For 8 crystals that contain tellurium, the density, band gap and volume per atom have been calculated with rMS-RPBEl, using VASP. The results are collected in the table below. Unlike the other columns, the mean atomic mass was not calculated but derived from the formula.

```
crystal             density (g/cm³)  band gap (eV)  mean atomic mass (u)  volume per atom (Å³)
CoTe2 (CdI2 type)             7.819            0.0                   105                 22.24
NiTe2 (CdI2 type)             7.839            0.0                   105                 22.16
InTe (Pnnm)                   6.706            0.0                   121                 30.01
CdTe (rock salt)              7.081            0.0                   120                 28.14
Bi4TeSeO4 (Cmmm)              9.295            0.2                   111                 19.77
CdTe (zinc blende)            5.566            0.9                   120                 35.80
ZnTe (zinc blende)            5.495            1.3                    96                 29.16
Be5CdTe6 (P31m)               5.163            2.2                    77                 24.74
```

A higher density is, for the most part, accompanied by a smaller volume per atom. The comparison of InTe with Be5CdTe6 runs against this tendency. Although the density of InTe is higher, at 6.706 g/cm³ compared with 5.163 g/cm³, its volume per atom of 30.01 Å³ is larger than the 24.74 Å³ of Be5CdTe6. The comparison of InTe with Be5CdTe6 shows a larger volume per atom for InTe, yet a higher density. This follows from the heavier atoms of InTe, whose mean mass is 121 u, as against 77 u.